Each row is one of 15 point defects in crystals that contain sulfur, and the columns give its maximum shift of a host atom and outward shift of the neighbours as calculated with PBE+D3(BJ) using GPAW 26.7.0.

| crystal | crystal structure | defect | max. shift of a host atom (Å) | mean outward shift of neighbours (Å) |
|---|---|---|---|---|
| Ti2SeS3 | P3m1 | Se vacancy, cell of 23 atoms | 0.760 | 0.244 |
| BiSbS3 | Cm | Sb vacancy (5-fold site), cell of 29 atoms | 0.736 | 0.106 |
| TaMoSe2S2 | P3m1 | S-on-Ta antisite, cell of 24 atoms | 0.258 | 0.101 |
| WTeS | P-6m2 | Te vacancy, cell of 23 atoms | 0.189 | -0.142 |
| Mo2SeS3 | P3m1 | Mo vacancy (next to 3 S and 3 Se), cell of 23 atoms | 0.100 | -0.054 |
| Hf3Se2S4 | P-3m1 | Hf vacancy (next to 6 S), cell of 35 atoms | 0.091 | -0.004 |
| W4Se7S | P3m1 | Se vacancy (site 2 of 7), cell of 35 atoms | 0.090 | -0.080 |
| TaNbSe3S | P3m1 | Ta vacancy, cell of 23 atoms | 0.084 | -0.019 |
| GaS | P6_3/mmc | Ga-on-S antisite, +0.8% biaxial strain in the (0001) plane, cell of 32 atoms | 0.048 | -0.030 |
| VWS4 | P-6m2 | S vacancy (next to 3 W), cell of 23 atoms | 0.047 | -0.036 |
| ReMo3S8 | Pmm2 | S vacancy (site 3 of 4), cell of 23 atoms | 0.042 | -0.019 |
| Ga2SeS | P-6m2 | Se-on-S antisite, cell of 32 atoms | 0.033 | 0.032 |
| Ga4SeS3 | P3m1 | Se-on-S antisite (site 1 of 3), cell of 32 atoms | 0.032 | 0.031 |
| TaMoS4 | P-6m2 | Mo-on-Ta antisite, cell of 24 atoms | 0.030 | -0.029 |
| GaIn3Se3S | P3m1 | S-on-Se antisite (site 1 of 3), cell of 32 atoms | 0.029 | -0.029 |

The maximum shift of a host atom does not follow the outward shift of the neighbours in any clear way here. The Se vacancy in Ti2SeS3 has the largest maximum shift of a host atom, 0.760 Å, and the S-on-Se antisite in GaIn3Se3S the smallest, 0.029 Å.